Overview of mean nearest-neighbour distance, work function and density of states near the Fermi level for films with (11-20) faces

For 8 films with (11-20) faces we calculated the mean nearest-neighbour distance, work function and density of states near the Fermi level with r2SCAN in the unnamed code, and the results are in the table below.

| crystal | crystal structure | film | mean nearest-neighbour distance (Å) | work function (eV) | DOS within 0.2 eV of the Fermi level (states/eV per atom) |
|---|---|---|---|---|---|
| ZnBe6Ni(11-20) | R-3m | 5.5 Å | 2.208 | 5.0 | 0.350 |
| PdTe(11-20) | NiAs type | 8.3 Å | 2.692 | 4.8 | 0.502 |
| Al6NiCuPt2(11-20) | P3m1 | 8.3 Å | 2.457 | 4.8 | 0.326 |
| VMoN2(11-20) | P-6m2 | 7.0 Å | 2.025 | 4.4 | 0.531 |
| TaGe2(11-20) | P6_222 | 6.6 Å | 2.619 | 4.2 | 0.451 |
| Hf2Ti2C3N(11-20) | R-3m | 4.7 Å | 2.140 | 3.7 | 0.352 |
| ZrTiC2(11-20) | R-3m | 9.5 Å | 2.112 | 3.4 | 0.253 |
| HfTiNbN3(11-20) | P3m1 | 9.3 Å | 2.072 | 3.1 | 0.446 |

We see no clear connection between the density of states near the Fermi level and the work function here.